# Calculated density, formation energy, volume per atom and band gap for crystals that contain fluorine

Density, formation energy, volume per atom and band gap were calculated for 14 crystals that contain fluorine with PBE in GPAW and are collected below.

```
crystal          structure  density (g/cm³)  formation energy (eV/atom)  volume per atom (Å³)  band gap (eV)
CoF3                  R-3c              3.9                     -1.6988                 12.24           0.00
CsSnF3    cubic perovskite              4.7                     -2.4442                 22.03           1.68
LiMgAlF6              P312              3.1                     -3.3794                 10.34           7.45
Ca3MgF8               Cmmm              3.1                     -3.7407                 13.07           6.51
LiZnF3                Pnma              4.0                     -2.5179                 10.77           4.00
YHF           half-Heusler              4.6                     -1.9445                 13.18           0.00
CaMgF4                Cmmm              2.8                     -3.6601                 13.81           6.68
Cu3NF3               Pm-3m              5.8                     -0.6042                 10.75           0.00
AlInF6                 R-3              4.0                     -2.9882                 13.19           5.14
CaF2                rutile              2.6                     -3.8689                 16.42           6.75
SnPbF4                P2_1              5.8                     -2.2862                 19.31           3.28
K2ClF                 Pma2              2.0                     -2.2676                 28.18           5.03
KNaNiF4               I4mm              3.2                     -2.2881                 14.50           1.71
AgSiF6                 P-1              3.9                     -2.2833                 13.45           0.00
```

K2ClF and KNaNiF4 match closely in formation energy (-2.2676 eV/atom vs -2.2881 eV/atom) while differing in band gap (5.03 eV vs 1.71 eV). Where the formation energy is higher, the band gap is mostly smaller. Counterexample: formation energy of K2ClF is higher than that of CsSnF3 (-2.2676 eV/atom, -2.4442 eV/atom), yet the band gap of K2ClF is larger (5.03 eV, 1.68 eV). LiMgAlF6 against Ca3MgF8 is a further case. The formation energy of LiMgAlF6 is higher (-3.3794 eV/atom against -3.7407 eV/atom), while its band gap, at 7.45 eV, is larger than the 6.51 eV found for Ca3MgF8. 3 crystals contain magnesium. Their mean band gap is 6.88 eV, against 2.51 eV for the rest.